## Minimum direct gap and surface energy of films that contain cadmium

For 16 films that contain cadmium, the table reports the minimum direct gap and surface energy. These are calculated values: VASP 6.6.1 was used with PBE throughout.

```
crystal,crystal structure,film,minimum direct gap (eV),surface energy (J/m²)
Cd4HgS5(11-20),R3m,6.3 Å,1.52,0.339
Zn3CdO4(11-20),P3m1,8.4 Å,0.96,0.700
CdS(110),zinc blende,10.5 Å,1.57,0.354
Zn3Cd2TeSe4(100),Imm2,8.5 Å,1.42,0.238
CdZnS2(11-20),R3m,4.0 Å,2.40,0.255
Cd2SeS(11-20),R3m,8.6 Å,1.50,0.283
ZnCdHgS3(010),Cm,6.1 Å,1.55,0.312
Zn3Cd2TeS4(11-20),R3m,6.1 Å,1.78,0.212
Cd3SeS2(11-20),P3m1,8.5 Å,1.55,0.298
CdHgTeSe(11-20),R3m,9.1 Å,0.95,0.146
Mg2ZnCdO4(110),P4mm,8.9 Å,1.64,0.514
Cd2AsCl(11-20),P3m1,6.8 Å,1.03,0.141
HgCdTe2(11-20),R3m,9.4 Å,0.90,0.150
Cd5Te2Se2S(11-20),R3m,4.5 Å,1.95,0.169
CdO(110),zinc blende,9.1 Å,0.57,0.696
Zn3CdSe2S2(11-20),P3m1,6.0 Å,2.07,0.277
```

The minimum direct gap ranges from 0.57 eV for CdO(110) to 2.40 eV for CdZnS2(11-20). The surface energy does not follow the minimum direct gap in any clear way here. If the table is split into the 9 crystals that contain sulfur and the rest, the mean minimum direct gap is 1.77 eV for the first group and 1.07 eV for the second.